Bulk modulus and estimated Vickers hardness in a set of crystals of space group R3m

This brief collects calculated values of bulk modulus and estimated Vickers hardness for 10 crystals of space group R3m. All calculations were done with SevenNet-0 in SevenNet 0.13.0.

| crystal | bulk modulus (GPa) | estimated Vickers hardness (GPa) |
|---|---|---|
| GaInAsN | 69.58 | 1 |
| In4Sb2AsP | 38.90 | 2 |
| Ga5Sb2As2P | 48.34 | 3 |
| In2AsP | 49.69 | 3 |
| Ga7As2P5 | 69.11 | 4 |
| GaIn6P7 | 57.50 | 4 |
| Al3Ga2As5 | 64.31 | 5 |
| GaB4AsP4 | 124.25 | 7 |
| Ga4InN5 | 164.27 | 11 |
| Ge2SnN4 | 183.28 | 13 |

As a rule, the estimated Vickers hardness is higher where the bulk modulus is higher, though the trend is not strict. One exception is GaInAsN. Its bulk modulus of 69.58 GPa is higher than the 57.50 GPa of GaIn6P7, but its estimated Vickers hardness, 1 GPa, is lower than that of GaIn6P7, 4 GPa. The 7 crystals that contain arsenic have a mean estimated Vickers hardness of 4 GPa, while the others have a mean of 9 GPa. Whether every crystal here can be made is beyond what these calculations show. Some of them exist only on paper.